Ionisation energy and band gap across a set of films that contain silicon

Calculated with HSE06@PBE in GPAW, the ionisation energy and band gap of 19 films that contain silicon are collected in the table below. Structures used here come from an earlier relaxation with PBEsol.

| crystal | crystal structure | film | ionisation energy (eV) | band gap (eV) |
|---|---|---|---|---|
| Sr2Si(010) | Pnma | 10.2 Å | 2.777 | 0.5 |
| ZrSiC2(10-10) | P6_3mc | 14.2 Å | 3.500 | 0.7 |
| Mg2Si(111) | – | 15 Å, Mg at the surface | 3.514 | 0.9 |
| BaSiN2(001) | Cmce | 3.8 Å | 3.659 | 2.4 |
| SiSn(0001) | P6_3/mmc | 6.9 Å, H-capped | 4.971 | 1.3 |
| Si2Sn(11-20) | P3m1 | 8.2 Å, H-capped | 4.979 | 1.8 |
| Si3Ge(100) | C2/m | 12.7 Å, H-capped | 5.004 | 1.4 |
| Zn5Si5C5S3O2(11-20) | – | 8 Å, O at the surface | 5.076 | 1.4 |
| Si3Sn(11-20) | R3m | 6.0 Å, H-capped | 5.164 | 2.1 |
| Zn5Si5Se2C5S3(11-20) | – | 8 Å, Se at the surface | 5.275 | 1.7 |
| GeSiC2(11-20) | R3m | 6.3 Å, H-capped | 5.468 | 3.5 |
| SiGeAs2O(010) | Cc | 12.7 Å | 5.527 | 1.5 |
| Si15P2N18(0001) | – | 7 Å, P at the surface | 6.715 | 2.8 |
| ZnSiN2(010) | Pna2_1 | 9.4 Å | 7.114 | 4.0 |
| Y2Si2O7(010) | P2_1/c | 5.4 Å | 7.593 | 5.5 |
| SiGeO4(001) | P-42_1m | 11.1 Å | 7.824 | 2.8 |
| LaTaSi2O8(100) | I-4m2 | 10.3 Å | 8.156 | 4.9 |
| SnSiO4(100) | Pmn2_1 | 5.9 Å | 8.896 | 3.1 |
| ZnSiO3(001) | C2/m | 11.0 Å | 9.068 | 4.8 |

Among these crystals, Y2Si2O7(010) has the largest band gap, at 5.5 eV, while Sr2Si(010) has the smallest, at 0.5 eV. Taken over the whole table, a higher ionisation energy is mostly found together with a larger band gap.

With a band gap of 2.4 eV, BaSiN2(001) exceeds Zn5Si5C5S3O2(11-20) (1.4 eV) in this respect, yet the ionisation energy of BaSiN2(001), 3.659 eV, is lower than that of Zn5Si5C5S3O2(11-20), 5.076 eV. Of the entries, 7 contain oxygen, and their mean band gap is 3.4 eV, compared with 1.9 eV for the remaining crystals.